**Calculated density, mean nearest-neighbour distance and density of states near the Fermi level of crystals of space group P6/mmm**

For 11 crystals of space group P6/mmm, the density, mean nearest-neighbour distance and density of states near the Fermi level were calculated with r2SCAN. The program used was GPAW 26.7.0. The table below shows the results. The column with the mean atomic mass was not calculated. It is obtained from the formula of each crystal.

```
crystal  mean atomic mass (u)  density (g/cm³)  mean nearest-neighbour distance (Å)  DOS within 0.2 eV of the Fermi level (states/eV per atom)
LuRu3B2                  83.3            10.75                                 2.31                                                      0.602
CaHg2                   147.1             9.56                                 3.03                                                      0.452
NaHg2                   141.4             9.53                                 3.06                                                      0.332
TlSb2                   149.3             8.60                                 3.22                                                      0.484
LaCu2                    88.7             7.10                                 2.71                                                      0.596
BaGa5                    81.0             5.96                                 2.86                                                      0.422
NaCu2                    50.0             5.54                                 2.57                                                      0.273
BaAs2                    95.7             5.51                                 2.96                                                      0.457
SrSn2                   108.3             5.45                                 3.16                                                      0.449
YSi2                     48.4             4.19                                 2.60                                                      0.551
ScBe5                    15.0             2.38                                 2.27                                                      0.258
```

The mean nearest-neighbour distance is largest for TlSb2, at 3.22 Å, and smallest for ScBe5, at 2.27 Å. When the crystals are compared by mean nearest-neighbour distance, those with a larger mean nearest-neighbour distance mostly also have a higher mean atomic mass. Compare SrSn2 and CaHg2. SrSn2 has the larger mean nearest-neighbour distance, 3.16 Å against 3.03 Å. Its mean atomic mass, however, is lower: 108.3 u against 147.1 u.